This table holds surface energy, mean nearest-neighbour distance and work function of 7 films with (11-20) faces. Each value is a PBEsol result from Quantum ESPRESSO.

| crystal | crystal structure | film | surface energy (J/m²) | mean nearest-neighbour distance (Å) | work function (eV) |
|---|---|---|---|---|---|
| ZrMoP2(11-20) | P-6m2 | 4.9 Å | 2.2 | 2.447 | 4.09 |
| FeCo(11-20) | R-3m | 7.4 Å | 2.8 | 2.390 | 4.21 |
| PtTeS(11-20) | P3m1 | 7.7 Å | 1.1 | 2.431 | 5.12 |
| Hg(11-20) | hcp | 6.5 Å | 0.3 | 3.055 | 4.54 |
| InAg(11-20) | P3m1 | 6.2 Å | 0.6 | 2.776 | 4.29 |
| CdNiHg2Pb2(11-20) | R-3m | 9.3 Å | 0.5 | 2.687 | 4.11 |
| CuAgAuSn(11-20) | P3m1 | 4.2 Å | 0.9 | 2.562 | 4.44 |

3.055 Å for Hg(11-20) is the largest mean nearest-neighbour distance listed. The smallest is 2.390 Å, for FeCo(11-20). Sorting by surface energy brings out an inverse trend. A higher surface energy generally means a smaller mean nearest-neighbour distance. ZrMoP2(11-20) and PtTeS(11-20) go against this. ZrMoP2(11-20) has the higher surface energy (2.2 J/m² against 1.1 J/m²), yet its mean nearest-neighbour distance is larger: 2.447 Å against 2.431 Å.